### Minimum direct gap and effective hole mass of crystals of three elements

The table below gives minimum direct gap and effective hole mass for 10 crystals of three elements, calculated with LDA using FLEUR. Before these calculations, all structures had been relaxed with r2SCAN.

| crystal | structure | minimum direct gap (eV) | hole mass (mₑ) |
|---|---|---|---|
| CaLiBr3 | cubic perovskite | 3.18 | 1.4 |
| Sr2SiO4 | I4/mmm | 4.47 | 1.1 |
| ScInN2 | Pmn2_1 | 1.59 | 1.1 |
| PbSb2O6 | P-31m | 2.43 | 0.7 |
| Hf3TiO8 | Pm-3m | 1.49 | 0.7 |
| HfCdN2 | I4_1/amd | 1.53 | 0.6 |
| ZrSnO3 | P4mm | 2.10 | 0.5 |
| Sc2InN3 | P-3m1 | 1.38 | 0.4 |
| GaInN2 | P3m1 | 0.33 | 0.1 |
| GaAlSb2 | P-4m2 | 0.34 | 0.1 |

The minimum direct gap ranges from 0.33 eV for GaInN2 to 4.47 eV for Sr2SiO4. Across the table, a larger minimum direct gap tends to go with a larger effective hole mass. ZrSnO3 and Hf3TiO8 are an example where the tendency fails: the minimum direct gap of ZrSnO3 is larger (2.10 eV against 1.49 eV), and still its effective hole mass, 0.5 mₑ, is smaller than the 0.7 mₑ found for Hf3TiO8. The mean minimum direct gap is 2.62 eV among the 4 crystals that contain oxygen and 1.39 eV among the others.